Survey of crystals of space group P4/mmm that contain magnesium with respect to density and lattice parameter a

For 7 crystals of space group P4/mmm that contain magnesium, the density and lattice parameter a were calculated with optB88-vdW using VASP. The results are collected in the following table. Unlike the other columns, the mean atomic mass is derived from the formula alone and was not calculated.

```
crystal  density (g/cm³)  a (Å)  mean atomic mass (u)
MgCo3O4            5.934   2.97                    33
MgCu3O4            6.104   2.99                    35
MgZn3O4            5.945   3.04                    36
MgZnS2             3.714   3.65                    38
LaY4Mg5            3.712   3.79                    62
MgZnSe2            5.114   3.84                    62
MgZnTe2            5.626   4.15                    86
```

- No crystal in the table exceeds the lattice parameter a of MgZnTe2, which is 4.15 Å, and none falls below that of MgCo3O4, which is 2.97 Å.
- There is a general tendency for the mean atomic mass to be higher in crystals with a larger lattice parameter a.
- Along the series MgZnS2 3.65 Å, MgZnSe2 3.84 Å, MgZnTe2 4.15 Å, in which a single element is exchanged for the one below it in its group, the lattice parameter a becomes larger at each step.